### Table of Debye temperature, band gap and volume per atom for crystals that contain strontium

Below are 13 crystals that contain strontium. Their Debye temperature, band gap and volume per atom come from calculations with PBEsol in VASP 6.6.1.

```
crystal,structure,elastic Debye temperature (K),band gap (eV),volume per atom (Å³)
SrRuO3,cubic perovskite,507.12,0.0,11.96
SrGe2,CdI2 type,271.40,0.0,24.72
SrPdPtAs2,P4/nmm,237.62,0.0,19.54
SrPd2O6,P-31m,349.70,0.0,13.66
SrCo2,cubic Laves,200.20,0.0,16.36
BaSrBrN,P2/m,239.85,1.1,26.25
Sr3PbS4,Pm-3m,292.07,1.4,26.40
Sr2HN,R-3m,340.79,1.7,19.27
SrS,rock salt,336.51,2.3,26.70
BaSrHfTiO6,F-43m,554.61,2.4,13.11
SrCaOsH6,F-43m,383.99,2.5,11.11
SrHF,P4/nmm,374.67,2.7,16.12
BaSr2Hf3O9,P4/mmm,503.32,3.6,13.94
```

Of all the crystals, BaSrHfTiO6 has the highest Debye temperature (554.61 K). SrCo2 has the lowest Debye temperature (200.20 K). There is a trend in the table. Crystals with a larger volume per atom tend to have a lower Debye temperature. SrS does not fit the trend when compared with SrCo2. It has the larger volume per atom of the two (26.70 Å³ and 16.36 Å³). However, its Debye temperature is higher (336.51 K and 200.20 K). Sr3PbS4 and SrPdPtAs2 are also an exception. Sr3PbS4 has the larger volume per atom (26.40 Å³ against 19.54 Å³), but its Debye temperature is higher (292.07 K against 237.62 K). Compare SrCo2 and SrHF. Their volume per atom is nearly equal, at 16.36 Å³ and 16.12 Å³. Their Debye temperature differs clearly, at 200.20 K and 374.67 K.